The table below lists the maximum atomic spin moment, density of states near the Fermi level and degree of spin polarisation near the Fermi level of 12 crystals that contain chromium. All values were calculated with rSCAN in VASP. Before these calculations, the crystal structures had been relaxed with a different method, PBEsol.

<table>
<tr><th>crystal</th><th>structure</th><th>max. spin moment of an atom (μB)</th><th>DOS within 0.2 eV of the Fermi level (states/eV per atom)</th><th>degree of spin polarisation (%)</th></tr>
<tr><td>CrAgTe2</td><td>P-3m1</td><td>3.43</td><td>0.266</td><td>63.4</td></tr>
<tr><td>CrCdO2</td><td>P2_1/m</td><td>3.32</td><td>0.242</td><td>65.2</td></tr>
<tr><td>CrSb</td><td>NiAs type</td><td>3.15</td><td>0.406</td><td>51.2</td></tr>
<tr><td>NbCr2AlSe6</td><td>R3</td><td>2.89</td><td>0.249</td><td>96.0</td></tr>
<tr><td>TaCr2AlSe6</td><td>R3</td><td>2.88</td><td>0.295</td><td>42.7</td></tr>
<tr><td>HfTiCrN3</td><td>Imm2</td><td>2.70</td><td>0.301</td><td>22.6</td></tr>
<tr><td>HfCrCN</td><td>R3m</td><td>2.66</td><td>0.280</td><td>57.7</td></tr>
<tr><td>TiNbCrN3</td><td>P3m1</td><td>2.57</td><td>0.342</td><td>13.4</td></tr>
<tr><td>Cr2AlAs</td><td>P2_1</td><td>1.96</td><td>0.800</td><td>16.3</td></tr>
<tr><td>CrMoN2</td><td>P-6m2</td><td>1.47</td><td>0.620</td><td>58.1</td></tr>
<tr><td>HfCrNO</td><td>R3m</td><td>1.31</td><td>0.365</td><td>98.1</td></tr>
<tr><td>CrFeSi2</td><td>P2_1</td><td>1.15</td><td>0.558</td><td>43.5</td></tr>
</table>

Of all the crystals in the table, Cr2AlAs has the highest density of states near the Fermi level, 0.800 states/eV per atom, and CrCdO2 has the lowest, 0.242 states/eV per atom. As a general tendency, the density of states near the Fermi level is lower where the maximum atomic spin moment is larger. The trend is not followed by CrSb and HfCrCN. The maximum atomic spin moment of CrSb is larger (3.15 μB, against 2.66 μB for HfCrCN), while the density of states near the Fermi level of CrSb, at 0.406 states/eV per atom, is higher than the 0.280 states/eV per atom of HfCrCN.